I calculated the minimum direct gaps for 8 crystals of space group R3 with LDA, using GPAW 26.7.0, and list the results below. Structural relaxation was done separately, with r2SCAN, before these runs. Note on the table: the mean atomic mass is taken from the formula and is not a calculated quantity.

```
crystal     mean atomic mass (u)  minimum direct gap (eV)
YAl3O6                        27                     5.04
ScGa5N6                       40                     2.29
Sc3GaO6                       30                     4.27
Li2SnTeO6                     36                     2.14
Li2ZrTeO6                     33                     3.40
MgHfZnSnO6                    48                     3.14
BaScNbPbO6                    58                     2.72
Al2Hg3S6                      77                     1.01
```

- As a rule, a larger minimum direct gap goes with a lower mean atomic mass here, with some exceptions.
- The tendency does not hold for MgHfZnSnO6 and Li2SnTeO6. Although MgHfZnSnO6 has the larger minimum direct gap, 3.14 eV compared with 2.14 eV, its mean atomic mass of 48 u is higher than the 36 u of Li2SnTeO6.
- The minimum direct gap is largest for YAl3O6 and smallest for Al2Hg3S6.

I cannot tell from these calculations whether every crystal listed can be made, and some are known only on paper.